Crystals of space group Cm: longitudinal speed of sound and volume per atom

The following table gives the longitudinal speed of sound and volume per atom of 12 crystals of space group Cm. The values are results of PET-MAD-S 1.6 calculations carried out in UPET.

| crystal | longitudinal speed of sound (km/s) | volume per atom (Å³) |
|---|---|---|
| HfTa2Nb4N7 | 6.24 | 11.0 |
| W3Si5Ge | 6.37 | 13.6 |
| Zn6Cd2SeS7 | 4.79 | 21.4 |
| AlGa3In2P6 | 5.56 | 22.1 |
| Si7Ge4Sn | 5.99 | 22.1 |
| Al2GaIn2P5 | 5.77 | 22.4 |
| Zn3Al3SbAs2Se3 | 4.73 | 23.9 |
| In7AsP6 | 4.59 | 26.1 |
| Al4InSb2As3 | 4.79 | 26.5 |
| AlInSbP | 4.62 | 27.2 |
| Ge3Sn2 | 4.02 | 27.7 |
| Ba4CdSnAs4 | 3.31 | 33.4 |

No crystal in the table exceeds Ba4CdSnAs4 in volume per atom (33.4 Å³), and none falls below HfTa2Nb4N7 (11.0 Å³). Sorting the table by longitudinal speed of sound shows the volume per atom decreasing for the most part. An exception is Al2GaIn2P5: its longitudinal speed of sound is higher than that of Zn6Cd2SeS7 (5.77 km/s against 4.79 km/s), yet its volume per atom is larger (22.4 Å³ against 21.4 Å³). Dividing the table by whether the crystals contain arsenic gives a mean volume per atom of 27.5 Å³ for the 4 that do and 20.9 Å³ for those that do not.